Below are 6 crystals that contain fluorine. Their maximum atomic spin moment, density, degree of spin polarisation near the Fermi level and band gap were computed at the PBEsol level with VASP 6.6.1.

| crystal | structure | max. spin moment of an atom (μB) | density (g/cm³) | degree of spin polarisation (%) | band gap (eV) |
|---|---|---|---|---|---|
| MnCuF4 | Cmmm | 4.166 | 4.6 | 100.0 | 0.000 |
| ZrFeF6 | Fm-3m | 3.692 | 3.3 | 100.0 | 0.000 |
| CrGaF5 | Immm | 3.670 | 4.0 | 100.0 | 0.000 |
| Cr2NClF2 | Pmmm | 2.161 | 4.4 | 30.1 | 0.000 |
| Mn2NF | R-3m | 1.924 | 5.9 | 2.6 | 0.000 |
| Ni2NF | R3m | 0.469 | 5.7 | 33.7 | 0.000 |

Look at the column for the density. Its largest entry, 5.9 g/cm³, is that of Mn2NF. Its smallest entry, 3.3 g/cm³, is that of ZrFeF6. Compare any two crystals in the table. In most cases, the one with the higher density has the lower degree of spin polarisation near the Fermi level. An example against the trend is MnCuF4 compared with Cr2NClF2. With 4.6 g/cm³ against 4.4 g/cm³, MnCuF4 has the higher density. Its degree of spin polarisation near the Fermi level, however, is higher: 100.0 % against 30.1 %. Some crystals here contain nitrogen, namely 3 of them. Their density averages 5.3 g/cm³. The rest average 4.0 g/cm³.